**Crystals that contain silver: mean nearest-neighbour distance and density**

For 11 crystals that contain silver we now have mean nearest-neighbour distance and density, calculated at the WC level in Quantum ESPRESSO 7.5. They are all in the table.

| crystal | structure | mean nearest-neighbour distance (Å) | density (g/cm³) |
|---|---|---|---|
| KAgBr2 | P4/mmm | 3.023 | 4.570 |
| AgPO3 | R3m | 1.687 | 4.603 |
| LiAgSnSbAs | Pmm2 | 2.665 | 5.800 |
| ScAgTeS | Pmm2 | 2.554 | 5.806 |
| MgAg | CsCl type | 2.846 | 6.181 |
| LiAg | CsCl type | 2.696 | 6.317 |
| InAgI2 | I4/mcm | 3.003 | 6.327 |
| Ag2O | Pn-3m | 2.039 | 7.370 |
| CoAgO2 | R-3m | 2.077 | 7.930 |
| Ag3Au | Cu3Au type | 2.875 | 12.863 |
| AgAu | P4/mmm | 2.861 | 14.988 |

The mean nearest-neighbour distance runs from 1.687 Å for AgPO3 up to 3.023 Å for KAgBr2. Knowing the density here doesn't tell you much about the mean nearest-neighbour distance.